For 16 crystals of space group Pmm2 that contain germanium we have calculated the densities of states near the Fermi level with PBE, using Quantum ESPRESSO, and the results are collected in the following table. The crystal structures had been relaxed beforehand with another method, PBEsol. One column stands apart: the mean atomic mass is fixed by the formula and is not a result of the calculations.

```
crystal      mean atomic mass (u)  DOS within 0.2 eV of the Fermi level (states/eV per atom)
HfVSiGe                      82.5                                                      0.686
TaV3Si3Ge                    61.3                                                      0.649
Ti3TaSi3Ge                   60.2                                                      0.601
TaW3Si3Ge                   111.2                                                      0.553
MoGeSnC                      74.8                                                      0.499
TaVSiGe                      83.2                                                      0.492
Zr3TaSi3Ge                   76.4                                                      0.485
ZrTi3Si2Ge2                  54.5                                                      0.477
ZrW3Si2Ge2                  105.5                                                      0.456
TiTaGe2                      93.5                                                      0.447
Ge2SnAs                      84.7                                                      0.392
Ni2SiGe                      54.5                                                      0.310
SnGeSiC                      57.9                                                      0.285
GeSiC2                       31.2                                                      0.263
Pd2SiGe                      78.4                                                      0.245
Ge4TeSe2S                    76.0                                                      0.015
```

For the crystals at hand, the density of states near the Fermi level does not follow the mean atomic mass in any recognisable way.